I calculated the band gap, mean nearest-neighbour distance and static permittivity of 11 crystals of two elements with LDA, using Quantum ESPRESSO 7.5, and collect the results in the table below.

| crystal | band gap (eV) | mean nearest-neighbour distance (Å) | static relative permittivity |
|---|---|---|---|
| LiF (wurtzite) | 7.876 | 1.8170 | 4.16 |
| SiO2 (P3_221) | 5.949 | 1.6028 | 4.77 |
| RbF (rock salt) | 5.667 | 2.7312 | 6.13 |
| MgS (zinc blende) | 3.360 | 2.4219 | 6.61 |
| TiO2 (Fd-3m) | 3.356 | 1.7934 | 6.79 |
| SiC (zinc blende) | 1.310 | 1.8727 | 10.23 |
| SrS (rock salt) | 2.140 | 2.9512 | 11.24 |
| AlAs (zinc blende) | 1.310 | 2.4404 | 11.50 |
| LiI (rock salt) | 4.278 | 2.9022 | 13.12 |
| BaO2 (I4/mmm) | 1.977 | 1.8483 | 13.46 |
| BaSe (rock salt) | 1.702 | 3.2464 | 13.77 |

As a rule, though not without exception, a crystal with a higher static permittivity has a smaller band gap here. I find a departure from this tendency in LiI and SiC. The static permittivity is 13.12 for LiI and 10.23 for SiC, so it is higher for LiI, yet the band gap of LiI, 4.278 eV, is larger than the 1.310 eV of SiC. Of the crystals in the table, BaSe has the highest static permittivity, 13.77, and LiF has the lowest, 4.16.